## Crystals of space group Imm2 that contain oxygen: calculated band gap and lattice parameter b

I ran LAK calculations in VASP for 11 crystals of space group Imm2 that contain oxygen, and the table gives the band gap and lattice parameter b that came out of them.

\begin{tabular}{lrr}
\hline
crystal & band gap (eV) & b (Å) \\
\hline
Hf2SiGeO8 & 3.340 & 6.5342 \\
HfSiGeSnO8 & 3.277 & 6.5490 \\
TiSnPb2O6 & 3.127 & 8.0724 \\
Ti2SiGeO8 & 2.080 & 6.3293 \\
ZrTiPb2O6 & 2.947 & 8.1191 \\
LaLuAl2O6 & 5.120 & 7.5228 \\
Zr2SiGeO8 & 3.124 & 6.5690 \\
HfTiPb2O6 & 2.934 & 8.0913 \\
SiGeSn2O8 & 2.708 & 6.4990 \\
BaSrPb2O6 & 0.531 & 8.5537 \\
LaYAl2O6 & 4.750 & 7.5404 \\
\hline
\end{tabular}

The lattice parameter b ranges from 6.3293 Å for Ti2SiGeO8 to 8.5537 Å for BaSrPb2O6. Knowing the lattice parameter b of a crystal in this table tells me little about its band gap. Not all of these crystals are known to be makeable, and calculations of this kind cannot settle that. Some exist only on paper.